Listed below are the calculated density and mean nearest-neighbour distance of 8 elemental crystals. All values come from MEAM calculations carried out in LAMMPS 22 Jul 2025.

\begin{tabular}{lrrr}
\hline
crystal & structure & density (g/cm³) & mean nearest-neighbour distance (Å) \\
\hline
Ni & P6/mmm & 8.75 & 2.34 \\
Cu & hcp & 8.94 & 2.55 \\
Fe & I-43m & 7.76 & 2.38 \\
Ti & fcc & 4.50 & 2.92 \\
Ca & fcc & 1.53 & 3.95 \\
C & Ia-3 & 3.69 & 1.58 \\
Si & Ia-3 & 2.64 & 2.33 \\
Rh & P6\_3/mmc & 12.45 & 2.68 \\
\hline
\end{tabular}

There is no clear tendency linking the mean nearest-neighbour distance to the density here. The density is highest for Rh, at 12.45 g/cm³, and lowest for Ca, at 1.53 g/cm³.